# Calculated work function and net spin moment per atom for films with (100) faces

This table holds work function and net spin moment per atom for 8 films with (100) faces. The values come from AM05 calculations run in SIESTA. Before these calculations, the structures were relaxed with PBE.

```json
[
  {"crystal": "CsVAs2Te7(100)", "crystal structure": "C2", "film": "10.6 Å", "work function (eV)": 4.22, "net moment per atom (μB)": 0.091},
  {"crystal": "TiVO4(100)", "crystal structure": "Cmmm", "film": "6.5 Å", "work function (eV)": 5.40, "net moment per atom (μB)": 0.167},
  {"crystal": "TiFeB2(100)", "crystal structure": "Pmn2_1", "film": "9.1 Å", "work function (eV)": 3.97, "net moment per atom (μB)": 0.167},
  {"crystal": "V2SO3(100)", "crystal structure": "–", "film": "9 Å, S at the surface", "work function (eV)": 5.65, "net moment per atom (μB)": 0.321},
  {"crystal": "VO2(100)", "crystal structure": "–", "film": "9 Å, O at the surface", "work function (eV)": 5.53, "net moment per atom (μB)": 0.330},
  {"crystal": "V2SeO3(100)", "crystal structure": "–", "film": "9 Å, Se at the surface", "work function (eV)": 5.10, "net moment per atom (μB)": 0.346},
  {"crystal": "CrTeC(100)", "crystal structure": "Pmn2_1", "film": "8.5 Å", "work function (eV)": 4.22, "net moment per atom (μB)": 0.674},
  {"crystal": "FeCoPd(100)", "crystal structure": "I4mm", "film": "5.6 Å", "work function (eV)": 4.29, "net moment per atom (μB)": 1.723}
]
```

FeCoPd(100) tops the table in net spin moment per atom with 1.723 μB, while CsVAs2Te7(100) comes last with 0.091 μB. In this table, the net spin moment per atom and the work function are not related in any clear way. Of the crystals in the table, 5 contain vanadium. Their mean net spin moment per atom is 0.251 μB, and that of the others is 0.855 μB.